The table lists the bulk modulus and Young's modulus of 15 crystals that contain copper, calculated with PBEsol in Quantum ESPRESSO.

```
crystal,structure,bulk modulus (GPa),Young's modulus (GPa)
Cu2HgBr4,I-42m,18.6,17.63
Cu2HgI4,I-42m,21.1,25.11
YScCu2,Heusler,88.1,89.98
CuS2,Pnnm,95.2,98.39
CuAuSn,I4/mmm,110.4,93.30
AlCu,NiAs type,124.6,141.33
Ti4Al3Cu,I4/mmm,125.5,161.59
AlCoCu,half-Heusler,141.9,33.80
TiZnCu2,Heusler,151.7,156.89
AlInCu2O4,P-3m1,156.2,135.04
CuAu7,Fm-3m,174.1,80.82
NiCu,P4/mmm,201.9,198.65
ZrCu2WO6,R-3,220.9,140.63
CuRh,P4/mmm,224.3,179.26
CuIr3,Cu3Au type,320.6,347.18
```

Of the crystals in the table, CuIr3 has the highest Young's modulus (347.18 GPa) and Cu2HgBr4 the lowest Young's modulus (17.63 GPa). The Young's modulus tends to increase with the bulk modulus: crystals whose bulk modulus is higher mostly have a higher Young's modulus. Compared with AlCu, CuAu7 has a higher bulk modulus (174.1 GPa against 124.6 GPa) and nevertheless a lower Young's modulus (80.82 GPa against 141.33 GPa).